Films that contain tellurium: electron affinity, ionisation energy and minimum direct gap

The table holds 9 films that contain tellurium. It lists their electron affinity, ionisation energy and minimum direct gap. SIESTA 5.4.2 was used to compute these with LDA. The crystal structures were relaxed beforehand with PBE.

```
crystal,crystal structure,film,electron affinity (eV),ionisation energy (eV),minimum direct gap (eV)
Pb6Te2SeS3(110),P2/m,3.8 Å,4.0,4.28,0.28
AuGe2SbTe5(11-20),P3m1,4.2 Å,4.3,4.52,0.36
HgTe(10-10),P3_221,6.9 Å,4.1,4.97,0.89
Zn2Hg3Te3Se2(11-20),R3m,6.7 Å,4.2,5.40,1.23
InAuTe2(11-20),P3m1,4.6 Å,3.9,5.41,1.75
ZnCd4Te5(100),Imm2,9.2 Å,4.0,5.43,1.47
Zn5TeSe4(100),I-4m2,6.2 Å,3.8,5.50,1.70
ZnTe(11-20),wurtzite,8.7 Å,3.5,5.61,2.10
Rb2TeCl6(111),Fm-3m,12.2 Å,3.7,6.28,2.73
```

The minimum direct gap mostly grows with the ionisation energy. A few crystals may break this pattern. An exception: ZnCd4Te5(100) has an ionisation energy of 5.43 eV, above the 5.41 eV of InAuTe2(11-20). Its minimum direct gap, 1.47 eV, is smaller than the 1.75 eV of InAuTe2(11-20).